# Table of change in volume per atom and distance to the site's neighbours for point defects in crystals that contain hafnium

This table reports the change in volume per atom and distance to the site's neighbours of 18 point defects in crystals that contain hafnium, calculated with r2SCAN using the unnamed code.

| crystal | crystal structure | defect | change in volume (%) | mean distance to neighbours (Å) |
|---|---|---|---|---|
| Zr3HfN4 | Imm2 | 12.5% Cl | 6.07 | 2.49 |
| Hf6C5 | C2/m | 20% Cl | 6.05 | 2.54 |
| Hf3O | R-3c | Se-doped, cell of 32 atoms | 3.67 | 2.50 |
| Y4HfN5 | I4/m | S-doped, cell of 30 atoms | 3.11 | 2.60 |
| ZrHf7CN7 | Cm | S-doped, cell of 32 atoms | 2.96 | 2.45 |
| Hf4TiC5 | R-3m | 20% B | 2.30 | 2.36 |
| HfNb3O6 | R-3 | Br-doped, cell of 40 atoms | 2.06 | 2.65 |
| HfTi3Si3Ge | Pm | Zr-doped, cell of 32 atoms | 1.16 | 2.74 |
| HfTi2CN2 | I4/mmm | B-doped, cell of 30 atoms | 1.15 | 2.20 |
| Zr7HfN8 | C2/m | 12.5% C | 1.11 | 2.28 |
| HfTiSi4 | C2/m | 12.5% Al | 0.94 | 2.69 |
| CaHf2PbO6 | Imm2 | Sr-doped, cell of 40 atoms | 0.79 | 2.56 |
| Zr2HfTiO8 | I-4 | In-doped, cell of 48 atoms | 0.68 | 2.10 |
| ZrHfN | Cmmm | O-doped, cell of 24 atoms | -0.03 | 2.27 |
| ZrHf4Ti2IrSi8 | Pm | Ni-doped, cell of 32 atoms | -0.18 | 2.62 |
| HfTiPb2O6 | I4mm | Cu-doped, cell of 40 atoms | -0.22 | 2.44 |
| Zr3HfC4 | Cmmm | Ti-doped, −2.4% biaxial strain in the (110) plane, cell of 32 atoms | -0.50 | 2.27 |
| HfZn2 | cubic Laves | 25% Cu | -2.33 | 2.54 |

Comparing the distance to the site's neighbours with the change in volume per atom across the table reveals no systematic trend. Splitting the table into the 3 crystals that contain silicon and the rest gives mean values of distance to the site's neighbours of 2.68 Å and 2.42 Å, respectively.